**Density of states near the Fermi level and Fermi velocity across crystals of three elements**

We calculated the density of states near the Fermi level and Fermi velocity of 18 crystals of three elements with PBE+SOC, using GPAW 26.7.0, and collected the results in the table below. The geometries used here had been relaxed with PBEsol first. The mean atomic mass is set by the formula alone, not by the calculations.

\begin{tabular}{lrrr}
\hline
crystal & DOS within 0.2 eV of the Fermi level (states/eV per atom) & mean atomic mass (u) & mean Fermi velocity (×10⁵ m/s) \\
\hline
VGe2Sb (R3m) & 0.7 & 79.5 & 2.484 \\
AlAuSe2 (R3m) & 0.2 & 95.5 & 3.242 \\
NbGe2Sb (R3m) & 0.5 & 90.0 & 3.375 \\
TiTaRu2 (P4/mmm) & 0.8 & 107.7 & 3.417 \\
AlAuTe2 (R3m) & 0.2 & 119.8 & 3.480 \\
TaGe2Sb (R3m) & 0.5 & 112.0 & 3.594 \\
NbMoAs2 (P-6m2) & 0.7 & 84.7 & 3.745 \\
Ni2SeS (P-6m2) & 0.6 & 57.1 & 3.758 \\
Ti2SiGe (Pmmm) & 0.6 & 49.1 & 3.864 \\
TiNbSi2 (Cmmm) & 0.5 & 49.2 & 4.269 \\
TiRu2Mo (P4/mmm) & 0.8 & 86.5 & 4.333 \\
ZrHfN2 (P-6m2) & 0.3 & 74.4 & 4.883 \\
HfTaN2 (P-6m2) & 0.3 & 96.9 & 4.947 \\
TaNbC2 (P-6m2) & 0.4 & 74.5 & 6.044 \\
TaWMo2 (Heusler) & 0.5 & 139.2 & 6.856 \\
Al2AsP (R-3m) & 0.3 & 40.0 & 7.064 \\
CuAuSb2 (P-3m1) & 0.4 & 126.0 & 7.394 \\
TaNbMo2 (Heusler) & 0.6 & 116.4 & 7.905 \\
\hline
\end{tabular}

There is no obvious link between the Fermi velocity and the density of states near the Fermi level here.